Each row is one of 14 crystals of three elements, with its Young's modulus and formation energy as calculated with PBEsol in VASP 6.6.1.

| crystal | Young's modulus (GPa) | formation energy (eV/atom) |
|---|---|---|
| GaIn4As5 (I-4) | 74 | -0.215 |
| ZnIn2S4 (I-4) | 51 | -0.639 |
| CdAs2O6 (P-31m) | 168 | -1.361 |
| FeOs2Sn (Heusler) | 253 | 0.401 |
| Li2TiAl (Heusler) | 117 | 0.088 |
| MgHgSe2 (P3m1) | 38 | -0.694 |
| NaLaTe2 (R-3m) | 41 | -1.361 |
| Y2InN3 (I4/mmm) | 272 | -1.200 |
| AlAgTe2 (P-4m2) | 44 | -0.269 |
| ZrCoAs (half-Heusler) | 227 | -0.942 |
| BaMoO4 (I4_1/a) | 67 | -2.638 |
| KNaSe (P4/nmm) | 28 | -1.042 |
| Li6H5F (C2/m) | 99 | -0.859 |
| SnSiO4 (P-42_1m) | 326 | -2.215 |

If we look down the Young's modulus column, SnSiO4 has the highest Young's modulus, 326 GPa, while KNaSe has the lowest Young's modulus, 28 GPa. Sorting these crystals by formation energy tells us nothing clear about their Young's modulus.